Calculations with r2SCAN in VASP 6.6.1 provided the surface energy, density of states near the Fermi level and work function of 16 films with (11-20) faces, which are presented in the following table.

```
crystal           crystal structure    film  surface energy (J/m²)  DOS within 0.2 eV of the Fermi level (states/eV per atom)  work function (eV)
Hf4BiAsP2(11-20)              P-6m2   5.6 Å                  1.595                                                       0.34                4.07
MoB2(11-20)                  P6/mmm  10.6 Å                  2.178                                                       0.48                5.31
MoSiC2(11-20)                  P3m1   6.2 Å                  1.987                                                       0.28                4.60
Ti6NO2(11-20)                 P-31m   7.7 Å                  2.771                                                       1.22                3.52
PdTeSe(11-20)                  P3m1   7.9 Å                  0.685                                                       0.48                4.74
NbS(11-20)                NiAs type   8.1 Å                  1.171                                                       0.77                3.91
Ti2CN(11-20)                   R-3m   9.0 Å                  3.450                                                       0.45                3.55
PtRu(11-20)                 WC type   6.9 Å                  2.465                                                       1.44                5.01
ZrHfNbN3(11-20)                P3m1   4.8 Å                  2.727                                                       0.46                3.48
Sc4GaPt3(11-20)                R-3m  11.6 Å                  1.228                                                       0.56                3.76
Zr2S(11-20)               CdI2 type  14.1 Å                  1.738                                                       0.60                3.27
ThPb(11-20)                    R-3m   3.5 Å                  0.930                                                       0.62                3.29
TiSe(11-20)               NiAs type  10.1 Å                  0.962                                                       0.70                3.84
ZrHfTiN3(11-20)                P3m1   6.3 Å                  2.896                                                       0.49                3.15
NaMoO2(11-20)                  R-3m   4.2 Å                  1.434                                                       0.51                2.26
ThAl2(11-20)                 P6/mmm   4.4 Å                  1.547                                                       1.15                4.02
```

Taken across the table, surface energy and density of states near the Fermi level vary without any evident pattern between them. Ti6NO2(11-20) and ZrHfNbN3(11-20) have nearly the same surface energy (2.771 J/m² and 2.727 J/m²), yet their density of states near the Fermi level values differ clearly, at 1.22 states/eV per atom against 0.46 states/eV per atom.